The calculations used PBEsol in SIESTA and cover 16 films with (100) faces. For each, the table gives the work function, density of states near the Fermi level and surface energy.

| crystal | crystal structure | film | work function (eV) | DOS within 0.2 eV of the Fermi level (states/eV per atom) | surface energy (J/m²) |
|---|---|---|---|---|---|
| La2CdRh2(100) | P4/mbm | 7.6 Å | 1.92 | 0.62 | 1.3 |
| BaAl4(100) | I4/mmm | 9.0 Å | 3.10 | 0.48 | 1.0 |
| CaCoNiP2(100) | I-4m2 | 3.8 Å | 3.53 | 0.71 | 1.6 |
| TiGaSb(100) | Fdd2 | 6.6 Å | 3.98 | 0.92 | 1.4 |
| TaGa3(100) | I4/mmm | 9.5 Å | 4.36 | 0.43 | 1.7 |
| WMoSi4(100) | C2/m | 7.8 Å | 4.42 | 0.51 | 2.8 |
| CuAgRu(100) | I4mm | 5.2 Å | 4.43 | 1.04 | 1.9 |
| CoAuSi2(100) | Pmn2_1 | 5.2 Å | 4.59 | 0.47 | 1.7 |
| CoNiSi4(100) | P4/nmm | 3.8 Å | 4.59 | 0.51 | 1.8 |
| InPd3(100) | I4/mmm | 8.2 Å | 4.60 | 0.52 | 1.7 |
| FeNi(100) | C2 | 8.1 Å | 4.77 | 0.89 | 2.7 |
| Ni3Pd2(100) | C2/m | 7.3 Å | 4.83 | 1.70 | 2.5 |
| PdPtSi(100) | I-4m2 | 6.0 Å | 4.92 | 0.23 | 1.6 |
| Co2NiSi6(100) | Immm | 7.5 Å | 4.97 | 0.52 | 1.9 |
| FeCoB2(100) | Pmn2_1 | 7.5 Å | 5.01 | 0.61 | 3.5 |
| OsB2(100) | Pmmn | 5.7 Å | 5.13 | 0.34 | 3.0 |

The largest work function in the table belongs to OsB2(100), at 5.13 eV, and the smallest work function to La2CdRh2(100), at 1.92 eV. On the whole, the work function and the surface energy rise together, with a larger work function mostly matching a higher surface energy. PdPtSi(100) and WMoSi4(100) run against this tendency. PdPtSi(100) has the larger work function of the two (4.92 eV against 4.42 eV), yet its surface energy is lower (1.6 J/m² against 2.8 J/m²).